For 8 elemental crystals, volume per atom and density were calculated with BLYP using VASP. The results are listed below.

```
crystal	volume per atom (Å³)	density (g/cm³)
Au (hcp)	19.6	16.71
Ge (fcc)	21.8	5.52
Mg (hcp)	23.5	1.72
Lu (fcc)	29.8	9.75
Sb (bcc)	30.0	6.74
Na (bcc)	36.9	1.03
Sr (bcc)	55.6	2.62
K (Pm-3m)	85.5	0.76
```

Au has the highest density, 16.71 g/cm³, and K the lowest, 0.76 g/cm³. Volume per atom and density tend to move in opposite directions: where volume per atom is larger, density is usually lower. The tendency does not hold for Lu and Ge. With volume per atom values of 29.8 Å³ and 21.8 Å³, the density of Lu is higher: 9.75 g/cm³ against 5.52 g/cm³. The higher density of Lu comes from heavier atoms, not from tighter packing. Its mean atomic mass is 174.97 u, compared with 72.63 u for Ge, while its volume per atom is the larger one.